## Crystals of two elements: minimum direct gap, mean nearest-neighbour distance and density

The table below holds calculated values of minimum direct gap, mean nearest-neighbour distance and density for 13 crystals of two elements. All of them come from SCAN runs in GPAW.

| crystal | structure | minimum direct gap (eV) | mean nearest-neighbour distance (Å) | density (g/cm³) |
|---|---|---|---|---|
| CsI | CsCl type | 4.6 | 3.985 | 4.429 |
| K3Sb | Fm-3m | 1.3 | 3.637 | 2.680 |
| NaBr | rock salt | 5.0 | 2.964 | 3.281 |
| Tl2Te5 | I4/m | 0.4 | 2.899 | 6.973 |
| Na3P | P6_3/mmc | 1.0 | 2.868 | 1.809 |
| ZnTe | P6_222 | 0.8 | 2.670 | 6.327 |
| KS | P-62m | 2.1 | 2.651 | 1.976 |
| Si7Sn | P-43m | 0.4 | 2.395 | 3.032 |
| SiGe | P6_3mc | 0.5 | 2.392 | 3.926 |
| SiGe | Pmma | 0.8 | 2.383 | 3.923 |
| Si3Ge | P-4m2 | 0.9 | 2.367 | 3.154 |
| BeSe | zinc blende | 5.0 | 2.234 | 4.254 |
| SnO2 | P4_2/mnm | 1.9 | 2.057 | 6.964 |

Across these crystals, the density does not follow the mean nearest-neighbour distance in any clear way. Na3P shows the lowest density, 1.809 g/cm³, and Tl2Te5 the highest, 6.973 g/cm³. Nearly equal mean nearest-neighbour distances, 2.899 Å for Tl2Te5 and 2.868 Å for Na3P, come with densities that differ clearly, 6.973 g/cm³ and 1.809 g/cm³.